Computed elastic constant C12, elastic constant C33 and density of states near the Fermi level for crystals that contain germanium

The elastic constant C12, elastic constant C33 and density of states near the Fermi level of 15 crystals that contain germanium are given below. Each value is a calculated result. The calculations used PBEsol in the unnamed plane-wave code.

```
crystal              C12 (GPa)  C33 (GPa)  DOS within 0.2 eV of the Fermi level (states/eV per atom)
HfTi3Ge2 (I4mm)          131.4     290.69                                                       0.91
VIrRuGe (P4mm)           126.5     332.00                                                       0.84
Ti3Ta3SiGe2 (P-62m)      122.5     262.97                                                       0.79
Ti2V2SiGe (P4mm)         205.6     352.38                                                       0.56
TiVGe (P4/nmm)           196.7     335.80                                                       0.54
TiWGe2 (P4mm)            111.3     345.68                                                       0.51
HfTaV2Ge2 (P4mm)         213.3     358.23                                                       0.41
SrPdGe3 (I4mm)            58.1     125.47                                                       0.36
CuAgGe2 (P-3m1)           88.6     159.64                                                       0.35
BaAl2AuGe (I4mm)          51.9     108.50                                                       0.30
LaCuAuGe2 (I-4m2)         54.1     172.77                                                       0.27
Pt4SiGe (P4/mmm)         215.7     241.50                                                       0.27
BaMgAgGe2 (I-4m2)         29.3      93.67                                                       0.26
Mg2HfGeSe6 (R3)           58.2      87.24                                                       0.13
CuGePS (R3m)              66.8     178.16                                                       0.08
```

- The highest density of states near the Fermi level belongs to HfTi3Ge2, with 0.91 states/eV per atom. The lowest belongs to CuGePS, with 0.08 states/eV per atom.
- The elastic constant C33 mostly grows with the density of states near the Fermi level. A few crystals may break this pattern.
- HfTi3Ge2 and HfTaV2Ge2 go against this tendency. HfTi3Ge2 has the higher density of states near the Fermi level, 0.91 states/eV per atom against 0.41 states/eV per atom. Yet its elastic constant C33 is lower, 290.69 GPa against 358.23 GPa.
- Consider the 5 crystals that contain titanium. On average their density of states near the Fermi level is 0.66 states/eV per atom. The other crystals average 0.33 states/eV per atom.